The change in volume per atom and density of states near the Fermi level of 11 lithium-doped crystals are given in the table below. None of these values is measured: each was calculated with r2SCAN in VASP.

| crystal | crystal structure | defect | change in volume (%) | DOS within 0.4 eV of the Fermi level (states/eV per atom) |
|---|---|---|---|---|
| Al3NiCu | P-3m1 | Li-doped, cell of 30 atoms | 0.5 | 0.2 |
| ZnCu | CsCl type | Li-doped, cell of 32 atoms | -0.2 | 0.2 |
| Al3CuAg | P3m1 | Li-doped, cell of 30 atoms | -0.7 | 0.3 |
| CuAu3 | Cu3Au type | Li-doped, cell of 32 atoms | 0.1 | 0.3 |
| Al2Cu | I4/mcm | Li-doped, cell of 24 atoms | 0.5 | 0.3 |
| MoN | P6_3mc | Li-doped, cell of 32 atoms | -1.0 | 0.4 |
| CdO | rock salt | Li-doped, cell of 32 atoms | -1.7 | 0.4 |
| PtTe | NiAs type | Li-doped, cell of 32 atoms | 0.3 | 0.5 |
| HfBe2 | P6/mmm | Li-doped, cell of 36 atoms | 1.2 | 0.5 |
| YZn | CsCl type | Li-doped, cell of 32 atoms | 0.6 | 0.8 |
| Ta3Nb | Fm-3m | Li-doped, cell of 32 atoms | -0.7 | 1.2 |

No clear trend links the density of states near the Fermi level to the change in volume per atom in this set of results. Of the crystals in the table, Li-doped HfBe2 has the largest change in volume per atom (1.2 %) and Li-doped CdO has the smallest change in volume per atom (-1.7 %).